# Table of ionisation energy and minimum direct gap for films that contain aluminium

13 films that contain aluminium were calculated with SCAN in VASP. The table gives their ionisation energy and minimum direct gap. Geometry relaxation was done separately, with r2SCAN.

| crystal | crystal structure | film | ionisation energy (eV) | minimum direct gap (eV) |
|---|---|---|---|---|
| AlGa2As2P(010) | Cm | 4.0 Å | 5.704 | 2.24 |
| InAlN2(010) | Cm | 8.3 Å | 5.480 | 1.34 |
| AlIn2AsP2(010) | Cm | 6.2 Å | 5.500 | 1.17 |
| Al2O3(11-20) | R3m | 9.0 Å | 6.982 | 4.19 |
| InAlSb2(11-20) | P3m1 | 6.7 Å | 5.143 | 1.10 |
| Al2GaSb3(11-20) | P3m1 | 6.5 Å | 4.996 | 0.52 |
| Al4GaSb5(100) | Imm2 | 8.7 Å | 5.000 | 0.92 |
| TaAlO4(001) | P2/c | 7.3 Å | 6.934 | 3.38 |
| Al2InSb3(11-20) | P3m1 | 8.9 Å | 4.967 | 1.34 |
| Al2Ge2O7(001) | C2/c | 9.1 Å | 8.305 | 4.05 |
| AlGa2Sb2As(11-20) | P3m1 | 4.2 Å | 5.241 | 1.67 |
| Al2SiGeO7(010) | Cm | 3.9 Å | 5.984 | 1.74 |
| Al4GaAsP4(11-20) | R3m | 5.8 Å | 5.724 | 0.70 |

Where the ionisation energy is higher, the minimum direct gap is usually larger too. Counterexample: Al4GaAsP4(11-20), ionisation energy 5.724 eV, minimum direct gap 0.70 eV, against Al2InSb3(11-20), ionisation energy 4.967 eV, minimum direct gap 1.34 eV. The ionisation energy is higher for Al4GaAsP4(11-20), the minimum direct gap smaller. Al2O3(11-20) has the largest minimum direct gap in the table, 4.19 eV, and Al2GaSb3(11-20) the smallest, 0.52 eV. A pair close in ionisation energy is AlGa2As2P(010) and Al4GaAsP4(11-20) (5.704 eV, 5.724 eV). Their minimum direct gaps are 2.24 eV and 0.70 eV. Averaged over the 4 crystals that contain oxygen, the minimum direct gap is 3.34 eV. The remaining entries average 1.22 eV.